**Calculated electron affinity, band gap and ionisation energy of films with (110) faces**

This table gives calculated values of the electron affinity, band gap and ionisation energy for 8 films with (110) faces. The calculations were carried out with LDA in SIESTA.

```
crystal       crystal structure                     film  electron affinity (eV)  band gap (eV)  ionisation energy (eV)
SnO2(110)                     –   7 Å, Sn at the surface                    5.50          1.402                    6.90
InAs(110)           zinc blende                    6.6 Å                    4.68          0.370                    5.05
CsTl2I3(110)                  –  10 Å, Tl at the surface                    4.02          1.671                    5.69
HfSiO4(110)            I4_1/amd                    4.7 Å                    4.01          4.013                    8.03
Si(110)                 diamond          9.6 Å, H-capped                    3.86          0.957                    4.81
ScAlN2(110)              P4/mmm                   12.8 Å                    2.65          1.087                    3.73
SnC(110)            zinc blende          5.3 Å, H-capped                    2.52          2.282                    4.80
NaH(110)              rock salt                   11.9 Å                    1.38          2.643                    4.03
```

Of all the entries, NaH(110) shows the smallest electron affinity and SnO2(110) the largest, with values of 1.38 eV and 5.50 eV respectively. In general, the ionisation energy is higher where the electron affinity is larger, with some exceptions. A case that does not fit is that of InAs(110) and HfSiO4(110). The electron affinity is 4.68 eV for InAs(110) and 4.01 eV for HfSiO4(110), and the ionisation energy is 5.05 eV and 8.03 eV, so the crystal with the larger electron affinity here has the lower ionisation energy.